**Computed values of effective hole mass and minimum direct gap for crystals that contain carbon**

The following table holds calculated effective hole mass and minimum direct gap for 11 crystals that contain carbon. The calculations used GLLB-SC and were run in GPAW. All structures used here had first been relaxed with r2SCAN.

<table>
<tr><th>crystal</th><th>hole mass (mₑ)</th><th>minimum direct gap (eV)</th></tr>
<tr><td>Ti2CN4 (P-3m1)</td><td>3.27</td><td>2.66</td></tr>
<tr><td>SnC (zinc blende)</td><td>0.12</td><td>1.12</td></tr>
<tr><td>TiSiC2 (P6_3mc)</td><td>0.85</td><td>2.01</td></tr>
<tr><td>SnC (P6_3mc)</td><td>0.22</td><td>1.24</td></tr>
<tr><td>SiC (zinc blende)</td><td>0.51</td><td>5.61</td></tr>
<tr><td>ZrSi7C8 (P3m1)</td><td>0.42</td><td>1.47</td></tr>
<tr><td>Si8Ge7C (C2)</td><td>0.24</td><td>0.76</td></tr>
<tr><td>Si9C (I-4)</td><td>0.37</td><td>1.69</td></tr>
<tr><td>SrAs2C (R-3m)</td><td>0.31</td><td>1.54</td></tr>
<tr><td>MgCN2 (R-3m)</td><td>1.54</td><td>7.23</td></tr>
<tr><td>SrP2C (R-3m)</td><td>0.37</td><td>1.86</td></tr>
</table>

In most cases, where the minimum direct gap is larger, the effective hole mass is larger too. Compare Si9C and ZrSi7C8: the first has the larger minimum direct gap, 1.69 eV against 1.47 eV, but its effective hole mass is smaller, 0.37 mₑ against 0.42 mₑ. The minimum direct gap ranges from 0.76 eV for Si8Ge7C to 7.23 eV for MgCN2.